## Single layers: mean nearest-neighbour distance and energy above the bulk

Below are mean nearest-neighbour distance and energy above the bulk for 19 single layers. These are calculated values, obtained with PBE+D3(BJ) in VASP.

```
crystal,mean nearest-neighbour distance (Å),energy above the bulk (J/m²)
CdIBr,2.884,0.21
BNO2,1.441,0.22
Ga5InTe6,2.591,0.31
NiO2,1.881,0.32
Au2WS4,2.332,0.36
HfSnTe3S,2.752,0.37
Zr2HfTiS8,2.426,0.38
ScGeSbSe4,2.673,0.40
TiSn2Se6,2.623,0.41
Ga2Sb4Te3Se6,2.670,0.42
ZrHf2Te2Se4,2.713,0.44
ZrPtTeSe3,2.586,0.45
Zr2Hf2Te3Se5,2.723,0.45
MnBiSbTe4,2.944,0.46
TiSbTe2Se2,2.663,0.46
ZrTiSe4,2.593,0.50
WMoTe3S,2.565,0.57
TaAsBr,2.612,0.63
InP,2.679,0.83
```

The mean nearest-neighbour distance ranges from 1.441 Å for BNO2 to 2.944 Å for MnBiSbTe4. No clear link between the energy above the bulk and the mean nearest-neighbour distance is seen here.